**Films that contain mercury: mean nearest-neighbour distance and ionisation energy**

The table lists the mean nearest-neighbour distance and ionisation energy of 9 films that contain mercury, as calculated with PBE in CP2K.

```
crystal	crystal structure	film	mean nearest-neighbour distance (Å)	ionisation energy (eV)
ZnHgS2(11-20)	P3m1	3.9 Å	2.33	6.040
HgSe(10-10)	P3_221	8.7 Å	2.54	5.497
HgZnTe2(11-20)	P3m1	9.0 Å	2.70	5.236
Cd2HgTe2Se(100)	I-4m2	4.6 Å	2.72	5.294
Hg3Te2S(110)	–	14 Å, S at the surface	2.73	5.244
ZnHg2Te3(010)	Imm2	13.7 Å	2.75	5.003
ZnCdHgTe3(010)	Imm2	6.9 Å	2.76	5.081
Hg3Te2Se(110)	–	14 Å, Se at the surface	2.78	5.147
HgTe(110)	–	14 Å, Te at the surface	2.84	4.575
```

The ionisation energy ranges from 4.575 eV for HgTe(110) to 6.040 eV for ZnHgS2(11-20). In most cases, the ionisation energy is lower where the mean nearest-neighbour distance is larger. The tendency is not followed by Hg3Te2Se(110) and ZnHg2Te3(010). Although the mean nearest-neighbour distance of Hg3Te2Se(110) is larger (2.78 Å against 2.75 Å), its ionisation energy is higher than that of ZnHg2Te3(010) (5.147 eV against 5.003 eV).